Crystals of three elements: densities of states near the Fermi level

Listed below are 12 crystals of three elements together with their densities of states near the Fermi level. The values come from r2SCAN calculations performed in VASP. The crystal structures used here had previously been relaxed with PBEsol. The mean atomic mass is not a calculated result but follows directly from the chemical formula.

```
crystal   structure  DOS within 0.2 eV of the Fermi level (states/eV per atom)  mean atomic mass (u)
LaAgPb2      P4/nmm                                                      0.498                   165
LaAuSi       P6_3mc                                                      0.405                   121
ZrPt2Si2     I4/mmm                                                      0.622                   108
ZrWC           P3m1                                                      0.368                    96
In2SbN       P4/mmm                                                      0.536                    91
CoPtSi2        P2_1                                                      0.372                    78
W2Mo3N5       P-6m2                                                      0.556                    73
Al5Rh4Ru       P4/m                                                      0.145                    65
NiPdSi         P3m1                                                      0.465                    64
HfTiC2       P4/mmm                                                      0.125                    63
BiFeO3          R3m                                                      0.354                    63
Li6CS         P-6m2                                                      0.095                    11
```

The densities of states near the Fermi level and mean atomic masses broadly follow each other: where the density of states near the Fermi level is higher, the mean atomic mass is mostly higher too. W2Mo3N5 and LaAuSi run counter to this tendency. W2Mo3N5 has the higher density of states near the Fermi level of the two, 0.556 states/eV per atom against 0.405 states/eV per atom, but a lower mean atomic mass, 73 u against 121 u. The density of states near the Fermi level is highest for ZrPt2Si2 and lowest for Li6CS, with values of 0.622 states/eV per atom and 0.095 states/eV per atom respectively. A mean density of states near the Fermi level of 0.196 states/eV per atom is found for the 3 crystals that contain carbon, against 0.439 states/eV per atom for all other entries.